A table of elastic constant C44, elastic constant C12, elastic constant C13 and Young's modulus for crystals that contain oxygen

We begin with a table of 6 crystals that contain oxygen and their elastic constant C44, elastic constant C12, elastic constant C13 and Young's modulus. The values come from calculations with MACE-MPA-0+D3(BJ), carried out in MACE 0.3.16.

```
crystal             C44 (GPa)  C12 (GPa)  C13 (GPa)  Young's modulus (GPa)
SiO2 (P3_121)            56.5       9.84         14                  92.96
BaCaSb4O12 (P-31m)       42.3     100.71         48                 129.80
ScGaO3 (R3c)             75.6     159.96        110                 205.45
Li2TaPO6 (R-3)          149.3      58.01        133                 297.28
ScBi3O6 (R3)             32.8     123.26         66                  69.45
YScAl2O6 (P-3m1)        140.4     130.77        143                 228.36
```

There is a tendency in the table for the elastic constant C44 to be higher where the Young's modulus is higher. The tendency is not without exceptions. Compare BaCaSb4O12 with SiO2: the Young's modulus of BaCaSb4O12, 129.80 GPa, is higher than the 92.96 GPa of SiO2, and yet the elastic constant C44 of BaCaSb4O12, 42.3 GPa, is lower than that of SiO2, 56.5 GPa. Among the crystals in the table, Li2TaPO6 has the highest Young's modulus (297.28 GPa), and ScBi3O6 has the lowest Young's modulus (69.45 GPa). Whether all of these crystals can be made is a question that calculations of this kind leave open, and some of them exist only on paper.